**Crystals that contain oxygen: Young's modulus, volume per atom and bulk modulus**

For 9 crystals that contain oxygen, I give the Young's modulus, volume per atom and bulk modulus below. These are calculated values, obtained with MACE-MPA-0 as implemented in MACE 0.3.16.

```
crystal,structure,Young's modulus (GPa),volume per atom (Å³),bulk modulus (GPa)
K3AuO,Pm-3m,27.1,29.27,17.9
RbKNb2O6,Pma2,56.3,16.73,41.9
Ge3Sn9O16,C222,55.3,15.75,61.4
Li3AlGa2O6,P31m,113.2,10.90,88.7
CdCu2SnO4,P312,83.1,14.55,101.8
Mg2Zn5CdO8,Cm,94.9,12.85,115.9
Ba3ZrHf2O9,Cmmm,232.5,15.05,156.0
Sr4HfTiNb2O12,I4/mmm,222.9,13.42,168.2
Al4Ga3InO12,R3,270.1,9.65,204.7
```

- On the whole, the bulk modulus follows the Young's modulus: a higher Young's modulus mostly comes with a higher bulk modulus.
- Compare RbKNb2O6 with Ge3Sn9O16: RbKNb2O6 has the higher Young's modulus (56.3 GPa versus 55.3 GPa), but a bulk modulus (41.9 GPa) that is lower than that of Ge3Sn9O16 (61.4 GPa).
- For Young's modulus, the range runs from 27.1 GPa for K3AuO up to 270.1 GPa for Al4Ga3InO12.